**Sheets that contain tellurium: effective electron mass and electron affinity**

Each row gives one of 10 sheets that contain tellurium. The columns hold the effective electron mass and electron affinity, as calculated with LDA in CP2K 2026.2.

| crystal | form | electron mass (mₑ) | electron affinity (eV) |
|---|---|---|---|
| BiSb3Te6 | 2 layers | 0.082 | 4.61 |
| As2Te2S | 3 layers | 0.079 | 4.18 |
| Sc2Te3 | single layer | 0.438 | 5.04 |
| Sc2SnTe4 | single layer | 0.776 | 4.81 |
| BiSbTeSe2 | 2 layers | 0.088 | 4.91 |
| BiSbTe3 | 2 layers | 0.081 | 4.64 |
| Bi2Te2S | single layer | 0.101 | 4.62 |
| MoTe2 | 2 layers | 0.530 | 4.04 |
| In2TeSe | 2 layers | 0.130 | 4.50 |
| InBiTe2Se | single layer | 0.244 | 5.18 |

The effective electron mass ranges from 0.079 mₑ for As2Te2S to 0.776 mₑ for Sc2SnTe4. No clear link between effective electron mass and electron affinity appears here. The mean effective electron mass is 0.119 mₑ for the 5 crystals that contain bismuth. It is 0.391 mₑ for the remaining ones.